VASP 6.6.1 calculations with PBEsol gave the net spin moment per atom, density of states near the Fermi level and work function of the 11 films with (001) faces set out in the table.

| crystal | crystal structure | film | net moment per atom (μB) | DOS within 0.2 eV of the Fermi level (states/eV per atom) | work function (eV) |
|---|---|---|---|---|---|
| Fe4Co(001) | I4/mmm | 14.1 Å | 2.37 | 1.1 | 4.029 |
| MnO(001) | rock salt | 8.7 Å | 2.35 | 0.4 | 3.151 |
| FeCo2(001) | I4/mmm | 15.9 Å | 1.92 | 1.1 | 4.690 |
| Co(001) | fcc | 5.2 Å | 1.77 | 1.5 | 4.856 |
| Ni2Pt(001) | Immm | 3.9 Å | 0.68 | 1.9 | 4.488 |
| FeGe(001) | P2_13 | 11.5 Å | 0.65 | 1.0 | 4.475 |
| LaMnSi2(001) | Cmcm | 10.0 Å | 0.53 | 0.6 | 3.696 |
| Al4FeCo(001) | – | 13 Å, Fe at the surface | 0.34 | 0.7 | 4.703 |
| Sr2VO4(001) | – | 13 Å, Sr at the surface | 0.11 | 0.4 | 1.851 |
| Ni2Cu3(001) | C2/m | 15.9 Å | 0.07 | 0.9 | 4.803 |
| Ti3O5(001) | Cmcm | 14.9 Å | 0.00 | 0.5 | 3.219 |

The work function is largest for Co(001) (4.856 eV) and smallest for Sr2VO4(001) (1.851 eV). Where the work function is larger, the density of states near the Fermi level is mostly higher as well, though not in every case. Al4FeCo(001) goes against this: its work function is larger than that of Fe4Co(001) (4.703 eV against 4.029 eV), yet its density of states near the Fermi level is lower (0.7 states/eV per atom against 1.1 states/eV per atom). The 3 crystals that contain oxygen have a mean work function of 2.740 eV, against 4.468 eV for the others.